For 13 crystals of space group I4/mmm that contain sulfur, density and volume per atom were computed at the r2SCAN level using VASP 6.6.1 and are summarized in the table.

```
crystal     density (g/cm³)  volume per atom (Å³)
MgCu2S2               4.615                15.510
Au2Pd10SeS           11.655                15.969
Sc2GeS4               3.429                20.118
BaAu2S2               8.806                22.454
Na6SeS2               2.172                23.869
Sr3Ga2S6              3.747                23.957
ZnSn4S5               4.688                24.812
Sb2TeS2               5.632                25.665
Na2HgS2               4.005                25.761
Pb3SeS2               7.661                27.626
La3TeS2               5.901                28.536
Sn4PbTe4S             6.489                31.337
Pb3Te2S               7.793                32.276
```

No clear relation between volume per atom and density is apparent in this set. For a crystal, density is the ratio of the mean atomic mass to the volume per atom. In units of u and Å³, multiplying this ratio by 1.6605 yields g/cm³. The largest volume per atom is found for Pb3Te2S, the smallest volume per atom for MgCu2S2.